Table of mean nearest-neighbour distance, formation energy and Fermi velocity for crystals that contain phosphorus

The table below lists the mean nearest-neighbour distance, formation energy and Fermi velocity of 6 crystals that contain phosphorus, which I calculated with PBE in GPAW.

| crystal | mean nearest-neighbour distance (Å) | formation energy (eV/atom) | mean Fermi velocity (×10⁵ m/s) |
|---|---|---|---|
| Cu2PF (P-4m2) | 2.2061 | -0.45 | 5.9 |
| CrP (NiAs type) | 2.3277 | -0.52 | 3.4 |
| Ni2PI (P-6m2) | 2.4539 | -0.03 | 3.4 |
| WP (rock salt) | 2.4833 | 0.39 | 5.5 |
| Ru2P (antifluorite) | 2.4030 | -0.30 | 4.8 |
| ZnPbSbP (Pmm2) | 2.5596 | 0.05 | 4.3 |

- WP has the highest formation energy in the table, at 0.39 eV/atom, and CrP the lowest formation energy, at -0.52 eV/atom.
- The data show a positive link between formation energy and mean nearest-neighbour distance, although some crystals may not follow it.
- An example against the trend: Cu2PF has a higher formation energy than CrP, -0.45 eV/atom compared with -0.52 eV/atom, and still a smaller mean nearest-neighbour distance, 2.2061 Å compared with 2.3277 Å.